For 17 crystals of space group P-6m2 I calculated the basal-plane phonon-limited resistivity at 300 K, elastic constant C33 and elastic constant C13 with r2SCAN, using the unnamed code. The results are in the table.

```
crystal	basal-plane phonon-limited resistivity at 300 K (μΩ cm)	C33 (GPa)	C13 (GPa)
InCu2Sb	7	164	50.4
InAg2Au	8	141	77.1
Nb2VCN2	14	826	121.3
CuIr3	14	474	194.2
NbMo2CN2	14	840	174.0
TaNb2CN2	14	813	123.6
Ta2NbCN2	17	837	127.9
NbAlWC	17	340	155.7
TiGa2Ag	28	209	77.7
W2SiC	29	609	204.8
Mo2SiC	30	537	185.8
TiTaN2	49	665	150.4
Nb2SiC	50	446	116.3
VWC2	53	844	160.2
BaAlSi	57	81	21.6
ZrVC2	62	521	88.4
W2SiB	66	502	198.7
```

There was no clear trend between the elastic constant C13 and the basal-plane phonon-limited resistivity at 300 K in this set. Averaged over the 5 crystals that contain silicon, the basal-plane phonon-limited resistivity at 300 K was 46 μΩ cm. For the others the mean was 25 μΩ cm.